### Computed mean nearest-neighbour distance and density of states near the Fermi level for a set of films with (110) faces

For 9 films with (110) faces, the mean nearest-neighbour distance and density of states near the Fermi level were calculated with PBEsol, using VASP 6.6.1. The results are given in the table below.

| crystal | crystal structure | film | mean nearest-neighbour distance (Å) | DOS within 0.2 eV of the Fermi level (states/eV per atom) |
|---|---|---|---|---|
| HfC(110) | rock salt | 13.0 Å | 2.239 | 0.3 |
| Al3Ni5Sn2(110) | – | 10 Å, Sn at the surface | 2.459 | 0.5 |
| ZnRu2Si(110) | P4/mmm | 8.2 Å | 2.490 | 1.0 |
| Li2InNi(110) | F-43m | 8.7 Å | 2.560 | 0.6 |
| PdRh(110) | P4/mmm | 9.6 Å | 2.650 | 1.8 |
| Zr2CuPt(110) | – | 9 Å, Cu at the surface | 2.705 | 1.0 |
| Ti2HgSn(110) | – | 7 Å, Hg at the surface | 2.839 | 1.3 |
| LaSe(110) | rock salt | 12.8 Å | 2.959 | 0.5 |
| K2AuHg3(110) | – | 9 Å, Au at the surface | 2.989 | 0.3 |

There is no clear connection between the mean nearest-neighbour distance and the density of states near the Fermi level of these crystals.